**Substitution energy, change in volume per atom and distance to the site's neighbours for a set of germanium-doped crystals**

We start with a table of 12 germanium-doped crystals. Its columns show the substitution energy, change in volume per atom and distance to the site's neighbours, each calculated with the unnamed code at the r2SCAN+SOC level.

```
crystal	crystal structure	defect	substitution energy (eV)	change in volume (%)	mean distance to neighbours (Å)
CoSi2	fluorite	Ge-doped, cell of 24 atoms	0.8	0.93	2.336
Al3Cu2	P-3m1	Ge-doped, cell of 30 atoms	1.2	0.83	2.528
AlInO3	R3c	Ge-doped, cell of 40 atoms	5.7	1.12	1.922
Cu2HgSiTe4	I-42m	Ge-doped, cell of 40 atoms	0.0	0.48	2.639
YC2	I4/mmm	Ge-doped, cell of 24 atoms	2.3	3.41	1.805
BeAg2SiS4	I-4	Ge-doped, cell of 40 atoms	1.0	0.68	2.229
NbN	WC type	Ge-doped, cell of 36 atoms	5.1	0.19	2.356
AlCo2Si2	P-3m1	Ge-doped, cell of 45 atoms	1.0	0.09	2.332
Ti2SbP	P6_3/mmc	Ge-doped, cell of 32 atoms	0.5	-1.11	2.713
TiAlCu2	Heusler	Ge-doped, cell of 32 atoms	0.9	-0.01	2.622
In2Pt	antifluorite	Ge-doped, cell of 24 atoms	0.6	-1.13	2.647
AlPt	P2_13	Ge-doped, cell of 32 atoms	1.7	0.37	2.614
```

- Broadly speaking, where the change in volume per atom is larger, the distance to the site's neighbours is smaller.
- Not every pair follows this. The distance to the site's neighbours of Ge-doped Al3Cu2 (2.528 Å) is larger than that of Ge-doped AlCo2Si2 (2.332 Å), even though Ge-doped Al3Cu2 has a larger change in volume per atom, 0.83 % against 0.09 %.
- Comparing Ge-doped CoSi2 with Ge-doped BeAg2SiS4 gives another counter-example. Of the two, Ge-doped CoSi2 has the larger change in volume per atom, 0.93 % rather than 0.68 %, and yet the distance to the site's neighbours of Ge-doped CoSi2, 2.336 Å, is larger than the 2.229 Å found for Ge-doped BeAg2SiS4.
- Averaged over the 3 crystals that contain copper, the distance to the site's neighbours is 2.596 Å, compared with 2.328 Å for the remaining crystals.
- Of the crystals in the table, Ge-doped Ti2SbP has the largest distance to the site's neighbours, at 2.713 Å, and Ge-doped YC2 has the smallest, at 1.805 Å.